Calculated values of transverse speed of sound and volume per atom across crystals that contain nitrogen

For 9 crystals that contain nitrogen, we calculated the transverse speed of sound and volume per atom with PET-OMAD-S, using UPET, and the results are collected in the table below.

| crystal | transverse speed of sound (km/s) | volume per atom (Å³) |
|---|---|---|
| BaSrBrN (P2/m) | 2.1 | 26.37 |
| Al2PN (P3m1) | 4.1 | 14.97 |
| LuScIn2N4 (Cm) | 3.6 | 12.28 |
| Al2In3BN6 (P31m) | 3.7 | 11.98 |
| Mg3VN3 (Cmcm) | 4.5 | 11.75 |
| MgZrAl4N6 (Cm) | 4.8 | 11.50 |
| Zr2Ti2C3N (R-3m) | 5.2 | 11.13 |
| Sc2GaN3 (I4/mmm) | 5.3 | 10.66 |
| AlB2N3 (Cmc2_1) | 7.6 | 7.17 |

The values of the transverse speed of sound span from 2.1 km/s, found for BaSrBrN, to 7.6 km/s, found for AlB2N3. There is a broad tendency for the volume per atom to be smaller in crystals whose transverse speed of sound is higher. The trend does not hold for Al2PN and LuScIn2N4. Although the transverse speed of sound of Al2PN, 4.1 km/s, is higher than that of LuScIn2N4, 3.6 km/s, its volume per atom is larger, at 14.97 Å³ against 12.28 Å³.